### Computed volume per atom and density for crystals of space group Cm that contain fluorine

The table holds 6 crystals of space group Cm that contain fluorine. It lists their volume per atom and density. SevenNet was used to compute these with SevenNet-0. The column for mean atomic mass needs no calculation. It follows directly from the formula.

```
crystal,volume per atom (Å³),mean atomic mass (u),density (g/cm³)
Ga4N3F3,11.6,38,5.4
CaHf2ZnO4F4,12.2,50,6.9
NaCo5O3F5,12.2,33,4.5
Ti4Pb2ClO9F,14.2,47,5.5
Ga4P3F3,17.9,43,4.0
InTlBi2F8,22.6,74,5.5
```

The mean atomic mass mostly grows with the density. A few crystals may break this pattern. Ga4N3F3 and Ga4P3F3 go against this tendency. Ga4N3F3 has the higher density, 5.4 g/cm³ against 4.0 g/cm³. Yet its mean atomic mass is lower, 38 u against 43 u. Density is mean atomic mass over volume per atom. The atoms of Ga4P3F3 are heavier than those of Ga4N3F3. But they take up more room, 17.9 Å³ against 11.6 Å³. The larger volume wins. Hence Ga4P3F3 is the less dense crystal. Of all crystals here, CaHf2ZnO4F4 has the highest density. Its value is 6.9 g/cm³. The lowest density is that of Ga4P3F3, at 4.0 g/cm³.